# Table of lattice parameter c, volume per atom and formation energy for crystals with the rutile structure

The following table covers 11 crystals with the rutile structure. The lattice parameter c, volume per atom and formation energy given there were calculated in VASP 6.6.1 with SCAN.

<table>
<tr><th>crystal</th><th>c (Å)</th><th>volume per atom (Å³)</th><th>formation energy (eV/atom)</th></tr>
<tr><td>SiO2</td><td>2.670</td><td>7.767</td><td>-2.9634</td></tr>
<tr><td>GeO2</td><td>2.887</td><td>9.331</td><td>-1.8726</td></tr>
<tr><td>RuO2</td><td>3.111</td><td>10.368</td><td>-1.2357</td></tr>
<tr><td>V2N</td><td>2.860</td><td>10.545</td><td>-1.0224</td></tr>
<tr><td>IrO2</td><td>3.166</td><td>10.587</td><td>-0.9384</td></tr>
<tr><td>WO2</td><td>2.659</td><td>10.920</td><td>-1.9792</td></tr>
<tr><td>SnO2</td><td>3.198</td><td>12.048</td><td>-1.9345</td></tr>
<tr><td>HfO2</td><td>3.194</td><td>12.276</td><td>-3.8842</td></tr>
<tr><td>Ti2N</td><td>3.019</td><td>12.300</td><td>-1.5056</td></tr>
<tr><td>IrS2</td><td>3.671</td><td>17.188</td><td>-0.2723</td></tr>
<tr><td>IrSe2</td><td>3.879</td><td>20.252</td><td>-0.0726</td></tr>
</table>

The volume per atom and the lattice parameter c tend to rise together: crystals with a larger volume per atom mostly show a larger lattice parameter c. For WO2 and GeO2 the tendency is reversed. The volume per atom is 10.920 Å³ for WO2 and 9.331 Å³ for GeO2, while the lattice parameter c is 2.659 Å and 2.887 Å, so that the lattice parameter c of WO2 is smaller despite its larger volume per atom.

The series SiO2 2.670 Å, GeO2 2.887 Å, SnO2 3.198 Å varies a single element down its group, and the lattice parameter c grows with each step. The 3 crystals that contain iridium have a mean lattice parameter c of 3.572 Å, the others one of 2.950 Å.